For 9 crystals that contain lead, we calculated the band gap and formation energy with r2SCAN, using GPAW, and the results are collected in the table below. No calculation is needed for the mean atomic mass, which follows from the formula of each crystal.

| crystal | band gap (eV) | formation energy (eV/atom) | mean atomic mass (u) |
|---|---|---|---|
| Mn4Co8Pb3Sb (Pm-3m) | 0.00 | 0.0741 | 89.66 |
| LaCoPb2 (Cmcm) | 0.00 | −0.2600 | 153.06 |
| In3Pb2Se2 (R-3m) | 0.00 | −0.0597 | 130.97 |
| PtSnPb4C4 (P3m1) | 0.00 | 1.0481 | 119.06 |
| PbS2 (I4/mcm) | 0.23 | −0.4246 | 90.44 |
| Mg2Pb (antifluorite) | 0.30 | −0.1970 | 85.27 |
| SnPb5S6 (C2/m) | 0.38 | −0.6364 | 112.26 |
| Pb2TeS (R-3m) | 0.83 | −0.5710 | 143.51 |
| CaTi2PbO6 (I-42m) | 2.16 | −2.9414 | 43.90 |

The band gap and the formation energy largely run against each other, so a larger band gap mostly comes with a lower formation energy. The trend does not hold for Mg2Pb and LaCoPb2. Although the band gap of Mg2Pb, 0.30 eV, is larger than that of LaCoPb2, 0.00 eV, its formation energy is higher, at −0.1970 eV/atom against −0.2600 eV/atom.